This report covers 13 crystals of two elements. For each of them I calculated the isotopically pure lattice thermal conductivity at 300 K and Poisson's ratio with PBEsol in GPAW, and the table gives the values.

```
crystal             lattice thermal conductivity at 300 K, single isotopes (W/(m K))  Poisson's ratio
SiC (zinc blende)                                                                547            0.173
SiC3 (P-4m2)                                                                     246            0.153
Si5Ge3 (P-43m)                                                                    84            0.224
SiGe (P-6m2)                                                                      80            0.239
ZnO (wurtzite)                                                                    55            0.374
AlSb (zinc blende)                                                                42            0.273
FeAs2 (Pnnm)                                                                      39            0.193
GaAs (zinc blende)                                                                37            0.253
CdS (zinc blende)                                                                 16            0.370
ZnF2 (rutile)                                                                      8            0.356
ZrO2 (P4_2/nmc)                                                                    6            0.324
CdTe (wurtzite)                                                                    5            0.349
CdF2 (fluorite)                                                                    4            0.372
```

SiC comes out with the highest isotopically pure lattice thermal conductivity at 300 K in the table, 547 W/(m K), while the lowest isotopically pure lattice thermal conductivity at 300 K, 4 W/(m K), belongs to CdF2. On the whole, a lower Poisson's ratio is mostly found in the crystals whose isotopically pure lattice thermal conductivity at 300 K is higher. The trend fails for ZnO and ZrO2. ZnO leads in isotopically pure lattice thermal conductivity at 300 K, 55 W/(m K) to 6 W/(m K), and yet its Poisson's ratio of 0.374 is higher than the 0.324 of ZrO2. Averaged over the 4 crystals that contain silicon, the isotopically pure lattice thermal conductivity at 300 K is 239 W/(m K). For the rest it is 24 W/(m K).